## Computed density and volume per atom for crystals that contain cobalt

We calculated the density and volume per atom of 14 crystals that contain cobalt using MEAM as implemented in LAMMPS 22 Jul 2025, and the results are collected in the following table. Unlike the other columns, the mean atomic mass was obtained from the formula rather than from the calculations.

| crystal | structure | mean atomic mass (u) | density (g/cm³) | volume per atom (Å³) |
|---|---|---|---|---|
| CoPd | WC type | 82.7 | 10.4 | 13.16 |
| Co3Pd | P-3m1 | 70.8 | 9.7 | 12.16 |
| Al4CoNi3 | Pmmm | 42.9 | 6.0 | 11.89 |
| Al4CoNi3 | P4/mmm | 42.9 | 6.0 | 11.89 |
| Fe7Co6Ni | P2/m | 57.4 | 8.2 | 11.64 |
| MnFe4Co3 | Pm | 56.9 | 8.1 | 11.59 |
| FeCo | R-3m | 57.4 | 8.2 | 11.57 |
| MnFe3CoNi3 | Pmm2 | 57.2 | 8.3 | 11.48 |
| Co2Cu | C2/m | 60.5 | 8.7 | 11.48 |
| FeCo | Amm2 | 57.4 | 8.3 | 11.45 |
| FeCo2Ni | P4/mmm | 58.1 | 8.6 | 11.22 |
| FeCo8 | I4/mmm | 58.6 | 8.7 | 11.17 |
| MnCo3 | Cu3Au type | 57.9 | 8.6 | 11.17 |
| CoNi4 | C2/m | 58.7 | 8.9 | 10.97 |

The density and the mean atomic mass tend to increase together, so that crystals whose density is higher mostly show a higher mean atomic mass. Not all pairs follow the trend. For MnFe3CoNi3, the density is higher than for Fe7Co6Ni (8.3 g/cm³ against 8.2 g/cm³), while the mean atomic mass of MnFe3CoNi3 (57.2 u) is lower than that of Fe7Co6Ni (57.4 u). The density equals the mean atomic mass divided by the volume per atom. With the mass in u and the volume in Å³, multiplying the quotient by 1.6605 gives the density in g/cm³. For the 6 crystals that contain nickel, the mean density amounts to 7.7 g/cm³, whereas the other crystals have a mean of 8.8 g/cm³.